### Table of density and birefringence for crystals that contain scandium

For 8 crystals that contain scandium, the density and birefringence given here come from PBE calculations run in VASP 6.6.1.

```
crystal,structure,density (g/cm³),"birefringence, extraordinary less ordinary index"
Sc2AlBiO6,R-3,5.53,-0.37
MgSc4ZnN4F4,F-43m,3.58,0.00
ScF3,R-3c,2.51,0.00
ScGaO3,R32,4.88,-0.07
Sc3AlO6,R3,3.87,-0.07
ScPO4,I4_1/amd,3.58,0.15
ScP,zinc blende,2.42,0.00
ScGaN2,R3m,4.47,-0.08
```

Sc2AlBiO6 has the highest density in the table (5.53 g/cm³), and ScP has the lowest density (2.42 g/cm³). A higher density generally goes with a lower birefringence across these crystals. Compare ScPO4 with ScP: the density is 3.58 g/cm³ against 2.42 g/cm³, while the birefringence is 0.15 against 0.00, so the birefringence of ScPO4 is higher despite its higher density.